**Substitution energy and distance to the site's neighbours in iodine-doped crystals that contain selenium, calculated values**

Below are 10 iodine-doped crystals that contain selenium. For each, the table gives substitution energy and distance to the site's neighbours as calculated with r2SCAN in VASP.

```
crystal       crystal structure                     defect  substitution energy (eV)  mean distance to neighbours (Å)
CuBSe2                    I-42d  I-doped, cell of 32 atoms                      2.43                             2.46
Mo3Se4                      R-3  I-doped, cell of 28 atoms                      0.02                             2.80
PdSe2                      Pa-3  I-doped, cell of 24 atoms                      0.83                             2.82
MgSe2                      Pa-3  I-doped, cell of 24 atoms                      0.88                             2.86
BaScCuSe3                  Cmcm  I-doped, cell of 36 atoms                      1.76                             2.87
ZnCdSeS                    P3m1  I-doped, cell of 36 atoms                      1.48                             2.95
Zn2Cd4Se3S3                P3m1  I-doped, cell of 36 atoms                      1.69                             3.02
Hg2SeS                     P3m1  I-doped, cell of 36 atoms                      0.10                             3.09
Cd3Hg3Te4Se2                 Cm  I-doped, cell of 24 atoms                      0.54                             3.16
Sc2SeO2                  I4/mmm  I-doped, cell of 25 atoms                      1.32                             3.40
```

The highest substitution energy is that of I-doped CuBSe2, at 2.43 eV. The lowest substitution energy is that of I-doped Mo3Se4, at 0.02 eV. In this table, distance to the site's neighbours and substitution energy show no clear relation. The energies listed assume neutral defects and the pure elements as the source and sink of atoms.